# Table of calculated formation energy and mean nearest-neighbour distance: crystals of space group P2/m

This memo collects calculated formation energy and mean nearest-neighbour distance for 8 crystals of space group P2/m. The calculations were run with PBE in VASP 6.6.1.

\begin{tabular}{lrr}
\hline
crystal & formation energy (eV/atom) & mean nearest-neighbour distance (Å) \\
\hline
Ni3Cu2Ag3Sn4 & -0.006 & 2.6102 \\
CoNiW2Si8 & -0.117 & 2.3348 \\
ZnGaHgBi2 & 0.156 & 2.9365 \\
Na2LiAs3S6 & -0.385 & 2.5276 \\
HfCu4SnO8 & -1.257 & 1.9822 \\
Ta3NbO8 & -2.585 & 2.0195 \\
IrRu2WO8 & -1.216 & 1.9603 \\
SiGeSn2 & 0.177 & 2.5935 \\
\hline
\end{tabular}

In most cases, a larger mean nearest-neighbour distance goes together with a higher formation energy. One exception: Ta3NbO8 has a larger mean nearest-neighbour distance than IrRu2WO8 (2.0195 Å against 1.9603 Å), while the formation energy of Ta3NbO8 is lower (-2.585 eV/atom against -1.216 eV/atom).